We start from a table of 16 crystals that contain selenium. The columns give the volume per atom, minimum optical phonon frequency and maximum zone-centre phonon frequency without LO shift, which were obtained from SevenNet-l3i5+D3(BJ) calculations run in SevenNet.

| crystal | volume per atom (Å³) | min. optical phonon at Γ (cm⁻¹) | max. phonon at Γ, no LO shift (cm⁻¹) |
|---|---|---|---|
| Cd3HgTe2Se2 (P3m1) | 31.83 | 16.33 | 182.3 |
| InSe (P6_3/mmc) | 29.90 | 16.91 | 214.8 |
| Sb2Te2Se (R-3m) | 29.60 | 42.74 | 185.9 |
| GaIn5Se6 (Cm) | 28.88 | 30.28 | 246.0 |
| Cd2SeS (R3m) | 26.97 | 33.29 | 257.2 |
| Ba2HfTiSe6 (Fm-3m) | 26.71 | −59.42 | 279.8 |
| Ga8Te3Se3S2 (Pm) | 26.08 | 14.54 | 282.1 |
| GaSe (R3m) | 24.54 | 46.36 | 285.7 |
| Sn3SeS5 (P3m1) | 23.17 | 22.69 | 331.1 |
| As2Se3 (C2/m) | 23.06 | 55.02 | 236.4 |
| WSe2 (P6_3/mmc) | 19.99 | 16.50 | 311.1 |
| WMoSe2S2 (P-6m2) | 18.53 | 18.81 | 455.8 |
| MoSeS (P-6m2) | 18.49 | 16.88 | 460.7 |
| Gd2SeO2 (P-3m1) | 17.78 | 95.74 | 412.0 |
| W2Mo2SeS7 (P3m1) | 17.71 | 12.90 | 463.9 |
| Mo4SeS7 (P3m1) | 17.69 | 13.69 | 473.3 |

Comparing the columns, crystals with a larger volume per atom mostly have a lower maximum zone-centre phonon frequency without LO shift. An exception appears with Ba2HfTiSe6 and As2Se3. Although Ba2HfTiSe6 has the larger volume per atom (26.71 Å³ against 23.06 Å³), its maximum zone-centre phonon frequency without LO shift of 279.8 cm⁻¹ is higher than the 236.4 cm⁻¹ of As2Se3. Splitting the table helps here. The 4 crystals that contain molybdenum average 18.11 Å³ in volume per atom, while the rest average 25.71 Å³. Before going on, check the phonon frequencies for negative values. A negative value here means the frequency is imaginary, and that in turn means the structure is not stable in this form.